The table below lists the maximum atomic spin moment and density of states near the Fermi level of 11 point defects in crystals that contain sulfur, all calculated with LDA in CP2K. The crystal structures were relaxed beforehand with PBE+D3(BJ), not with the method used for these values.

| crystal | crystal structure | defect | max. spin moment of an atom (μB) | DOS within 0.4 eV of the Fermi level (states/eV per atom) |
|---|---|---|---|---|
| VBiS4 | P-6m2 | Cd-doped, cell of 24 atoms | 0.000 | 0.8 |
| Sc2CuSeS3 | P-6m2 | As-doped, cell of 28 atoms | 0.000 | 0.5 |
| VMoS4 | P-6m2 | I-doped, cell of 24 atoms | 0.000 | 0.4 |
| VSeS | P6_3mc | As-doped, cell of 24 atoms | 0.000 | 0.7 |
| VMoSeS3 | P3m1 | V vacancy, cell of 23 atoms | 0.000 | 0.4 |
| TiVS4 | P-3m1 | Ga-doped, −2.4% biaxial strain in the (0001) plane, cell of 24 atoms | 0.222 | 0.4 |
| VMoTe2S2 | P3m1 | H interstitial, cell of 25 atoms | 0.557 | 0.3 |
| VMoSe2S2 | P3m1 | Sb-doped, cell of 24 atoms | 0.731 | 0.5 |
| V2TeSeS2 | P3m1 | 25% In | 0.743 | 0.7 |
| VMo3Te2S6 | P3m1 | P-doped, cell of 36 atoms | 0.893 | 0.3 |
| V2TeS3 | P3m1 | S-on-Te antisite, cell of 24 atoms | 0.979 | 0.6 |

If you take the 4 entries that contain tellurium, their maximum atomic spin moment averages 0.793 μB. For the others the average is 0.136 μB. If you compare the maximum atomic spin moment column with the density of states near the Fermi level column, there is no clear pattern between them in this set.